Crystals of space group Cm that contain nitrogen compared by band gap and electronic permittivity

For 12 crystals of space group Cm that contain nitrogen, the band gap and electronic permittivity given here were calculated with PBEsol, using the unnamed code. The column giving the mean atomic mass follows from the formula and therefore carries no computational uncertainty.

| crystal | band gap (eV) | electronic relative permittivity | mean atomic mass (u) |
|---|---|---|---|
| CuAg2C3S3N3 | 2.0 | 4.20 | 38 |
| CuAg2Se2C3SN3 | 1.8 | 4.30 | 46 |
| Na2LiSc3N3Cl3 | 3.4 | 4.90 | 28 |
| NaLi2Sc3N3Cl3 | 3.5 | 5.05 | 27 |
| Al3InN4 | 2.2 | 5.27 | 31 |
| Y2ScBN4 | 1.7 | 6.06 | 36 |
| ScGa2B3N6 | 2.4 | 6.30 | 25 |
| B2PN | 1.8 | 7.87 | 17 |
| Y3Al3In2N8 | 1.2 | 8.60 | 43 |
| Sc2AlGaN4 | 0.9 | 8.69 | 30 |
| Y3Al2GaIn2N8 | 1.3 | 9.00 | 46 |
| Sc2GaIn2N5 | 1.7 | 9.37 | 46 |

The band gap and the electronic permittivity tend to move in opposite directions: where the band gap is larger, the electronic permittivity is mostly lower. ScGa2B3N6 and CuAg2Se2C3SN3 illustrate that the relation is not strict: ScGa2B3N6 has the larger band gap of the two (2.4 eV against 1.8 eV), yet the higher electronic permittivity (6.30 against 4.30). A further exception is NaLi2Sc3N3Cl3, whose band gap is larger than that of CuAg2C3S3N3 (3.5 eV against 2.0 eV), yet whose electronic permittivity, at 5.05, is higher than the 4.20 found for CuAg2C3S3N3.

As a rule, the band gaps obtained with PBEsol are smaller than measured band gaps.